## Calculated minimum direct gaps of crystals that contain carbon

The table lists the minimum direct gaps of 16 crystals that contain carbon, calculated with r2SCAN in GPAW. Mean atomic masses are taken from the chemical formula rather than from the calculations.

| crystal | structure | mean atomic mass (u) | minimum direct gap (eV) |
|---|---|---|---|
| SiCO4 | I4_1md | 17 | 6.00 |
| TiCO4 | F-43m | 21 | 4.21 |
| ScH3C3O6 | R3m | 14 | 4.03 |
| SrSe2C2N2 | C2/c | 43 | 3.79 |
| SiC7 | P3m1 | 14 | 3.74 |
| Si7GeC8 | P3m1 | 23 | 3.72 |
| MnCO3 | R-3c | 23 | 3.33 |
| KTeCN | Pbcm | 48 | 3.27 |
| Si7SnC8 | P3m1 | 26 | 2.95 |
| GeSiC2 | P-4m2 | 31 | 1.80 |
| Si4PbC5 | Cm | 38 | 1.43 |
| Y3CCl5 | P-62m | 51 | 1.32 |
| ZnGeCS | Pmm2 | 46 | 1.11 |
| ZrC | P6_3mc | 52 | 0.99 |
| Si7PbC8 | P3m1 | 31 | 0.97 |
| GeSn6C5 | P31m | 70 | 0.42 |

Crystals with a larger minimum direct gap generally have a lower mean atomic mass, though not without exception. The tendency does not hold for KTeCN and Si7PbC8. Although KTeCN has a larger minimum direct gap (3.27 eV, against 0.97 eV for Si7PbC8), its mean atomic mass of 48 u is higher than the 31 u of Si7PbC8.

Another exception is SrSe2C2N2, whose minimum direct gap of 3.79 eV is larger than the 2.95 eV of Si7SnC8, while its mean atomic mass of 43 u is nonetheless higher than that of Si7SnC8, which is 26 u. Crystals that contain oxygen, of which there are 4, have a mean minimum direct gap of 4.39 eV. The rest average 2.13 eV.